Table of maximum zone-centre phonon frequency without LO shift, density, formation energy and lattice parameter a for crystals of space group P-4m2 that contain phosphorus

For each of 7 crystals of space group P-4m2 that contain phosphorus, the file records the maximum zone-centre phonon frequency without LO shift, density, formation energy and lattice parameter a as calculated with PET-MAD-S 1.6+D3(BJ) using UPET.

```
crystal     max. phonon at Γ, no LO shift (cm⁻¹)  density (g/cm³)  formation energy (eV/atom)  a (Å)
In3AuP2Te2                                 306.5              6.2                      −0.289  4.287
In3CuP2Te2                                 309.8              5.5                      −0.340  4.252
GaIn2As2P                                  339.9              5.3                      −0.374  4.128
In2AsP                                     299.2              5.2                      −0.361  4.223
LiIn3P2Te2                                 363.0              4.9                      −0.558  4.272
GaIn5P6                                    355.8              4.7                      −0.373  4.092
B2PN                                      1006.4              3.2                      −0.486  2.880
```

There is a broad tendency for a higher maximum zone-centre phonon frequency without LO shift to go with a lower formation energy. One counter-example is In3AuP2Te2, whose maximum zone-centre phonon frequency without LO shift of 306.5 cm⁻¹ is higher than the 299.2 cm⁻¹ of In2AsP. Even so, its formation energy is higher, at −0.289 eV/atom compared with −0.361 eV/atom. Across the set, maximum zone-centre phonon frequency without LO shift ranges from 299.2 cm⁻¹ for In2AsP to 1006.4 cm⁻¹ for B2PN.